On the Fermi velocity and density of states near the Fermi level of crystals of space group R3m

For 7 crystals of space group R3m, the Fermi velocity and density of states near the Fermi level were calculated with PBE using FLEUR MaX-R8.1, and the results are gathered in the following table. Unlike the other columns, the mean atomic mass is not calculated but simply follows from the formula of each crystal.

| crystal | mean atomic mass (u) | mean Fermi velocity (×10⁵ m/s) | DOS within 0.2 eV of the Fermi level (states/eV per atom) |
|---|---|---|---|
| BaHfBiP | 139 | 4.957 | 0.43 |
| BaHfBiSb | 162 | 5.593 | 0.24 |
| AuSnTeSe | 131 | 7.742 | 0.43 |
| Hg2AsF | 124 | 4.575 | 0.24 |
| WMoN | 98 | 3.891 | 0.56 |
| GaInSbP | 84 | 3.630 | 0.15 |
| BaHfBiAs | 150 | 5.480 | 0.29 |

On the whole, crystals with a higher Fermi velocity also tend to have a higher mean atomic mass, although the tendency is not without exceptions. The comparison between AuSnTeSe and BaHfBiAs does not fit this picture. The Fermi velocity of AuSnTeSe is 7.742 ×10⁵ m/s, higher than the 5.480 ×10⁵ m/s of BaHfBiAs, but the mean atomic mass of AuSnTeSe is lower, at 131 u compared with 150 u.

The series BaHfBiP 4.957 ×10⁵ m/s, BaHfBiAs 5.480 ×10⁵ m/s, BaHfBiSb 5.593 ×10⁵ m/s replaces one element by its heavier counterparts in the same group, and with each replacement the Fermi velocity increases. Of all the crystals listed, AuSnTeSe shows the highest Fermi velocity (7.742 ×10⁵ m/s), while the lowest Fermi velocity belongs to GaInSbP (3.630 ×10⁵ m/s).